Calculated density of states near the Fermi level, distance to the site's neighbours and change in volume per atom of point defects in crystals that contain selenium

The following density of states near the Fermi level, distance to the site's neighbours and change in volume per atom of 9 point defects in crystals that contain selenium come from calculations I ran in VASP 6.6.1 with rev-vdW-DF2.

```
crystal	crystal structure	defect	DOS within 0.4 eV of the Fermi level (states/eV per atom)	mean distance to neighbours (Å)	change in volume (%)
NbWSe4	P-6m2	25% Bi	0.24	3.0843	5.3
Ti3MoTe4Se4	P3m1	25% Bi	0.57	3.0633	0.2
CrPtSe4	P-3m1	Sb-doped, cell of 24 atoms	0.32	2.7583	1.7
Ta2Se	P4/nmm	Cl-doped, cell of 24 atoms	0.64	2.7481	0.2
Hf3Te3Se2S	P3m1	16.7% Cl	0.31	2.6646	-2.4
TiWSe4	P-6m2	Nb-doped, cell of 24 atoms	0.46	2.5962	0.7
Mo4Te5Se3	Pm	10% P	0.36	2.4376	-2.3
NbMo3Se8	P-6m2	P-doped, cell of 36 atoms	0.35	2.4186	-0.9
TaMoSe3S	P3m1	N-doped, cell of 24 atoms	0.42	2.0159	-0.9
```

Of all entries, Cl-doped Ta2Se shows the highest density of states near the Fermi level (0.64 states/eV per atom) and NbWSe4 with 25% Bi the lowest (0.24 states/eV per atom). For these crystals, distance to the site's neighbours and density of states near the Fermi level appear unrelated. With distance to the site's neighbours values of 3.0843 Å and 3.0633 Å, NbWSe4 with 25% Bi and Ti3MoTe4Se4 with 25% Bi are almost equal in this respect, yet their density of states near the Fermi level differs clearly: 0.24 states/eV per atom against 0.57 states/eV per atom.